## Table of maximum shift of a host atom, gap between filled and empty levels and outward shift of the neighbours: point defects in crystals that contain aluminium

Below are 6 point defects in crystals that contain aluminium. Their maximum shift of a host atom, gap between filled and empty levels and outward shift of the neighbours come from r2SCAN calculations run in the unnamed code.

| crystal | crystal structure | defect | max. shift of a host atom (Å) | gap between filled and empty levels (eV) | mean outward shift of neighbours (Å) |
|---|---|---|---|---|---|
| AlIn6Sb7 | R3 | Sb vacancy (site 3 of 3), cell of 41 atoms | 0.545 | 0.00 | −0.3 |
| AlGaInSb3 | Cm | Ga vacancy, cell of 35 atoms | 0.386 | 0.00 | −0.2 |
| Sc2AlGaN4 | I-4 | Al vacancy, cell of 31 atoms | 0.484 | 0.00 | 0.5 |
| AlIn2AsP2 | Cm | In-on-Al antisite, cell of 36 atoms | 0.152 | 1.35 | 0.1 |
| Li3AlGa2O6 | Cm | O vacancy (site 2 of 4), cell of 35 atoms | 0.358 | 2.12 | 0.1 |
| Mg2Al3GaO8 | Cm | O vacancy (site 6 of 6), cell of 55 atoms | 0.086 | 2.95 | 0.0 |

On the whole, the gap between filled and empty levels falls as the maximum shift of a host atom rises: where the maximum shift of a host atom is larger, the gap between filled and empty levels tends to be smaller. This does not hold for the O vacancy in Li3AlGa2O6 against the In-on-Al antisite in AlIn2AsP2. With 0.358 Å its maximum shift of a host atom is larger than the 0.152 Å of the In-on-Al antisite in AlIn2AsP2, but its gap between filled and empty levels is larger: 2.12 eV compared with 1.35 eV. The 3 crystals that contain indium have a mean gap between filled and empty levels of 0.45 eV, the others one of 1.69 eV.